Formation energy, volume per atom, band gap and bulk modulus of crystals of space group Imma

This table records the formation energy, volume per atom, band gap and bulk modulus obtained for 9 crystals of space group Imma. All values were calculated with PBE in the unnamed plane-wave code.

| crystal | formation energy (eV/atom) | volume per atom (Å³) | band gap (eV) | bulk modulus (GPa) |
|---|---|---|---|---|
| TiNbN2 | -1.3441 | 10.2 | 0.00 | 292.94 |
| ScInN2 | -0.7273 | 12.3 | 0.58 | 178.24 |
| FeCoSi4 | -0.3638 | 12.9 | 0.00 | 177.25 |
| GaInCdO4 | -1.5092 | 13.1 | 1.06 | 136.54 |
| La2ZrHfO7 | -3.5122 | 14.5 | 4.08 | 158.80 |
| ZrHfSi2S2 | -1.1793 | 17.0 | 0.00 | 128.48 |
| ZnCdSiS4 | -0.5006 | 19.9 | 0.57 | 73.00 |
| ZnCdGeS4 | -0.3933 | 20.9 | 0.00 | 67.39 |
| ZrPtS4 | -0.8562 | 21.9 | 0.53 | 36.61 |

Of all entries, the volume per atom of ZrPtS4 was largest (21.9 Å³), and that of TiNbN2 was smallest (10.2 Å³). Crystals with a higher bulk modulus mostly had a smaller volume per atom. La2ZrHfO7 and GaInCdO4 did not follow this tendency. La2ZrHfO7 had the higher bulk modulus of the two (158.80 GPa against 136.54 GPa), but its volume per atom of 14.5 Å³ was larger than the 13.1 Å³ of GaInCdO4.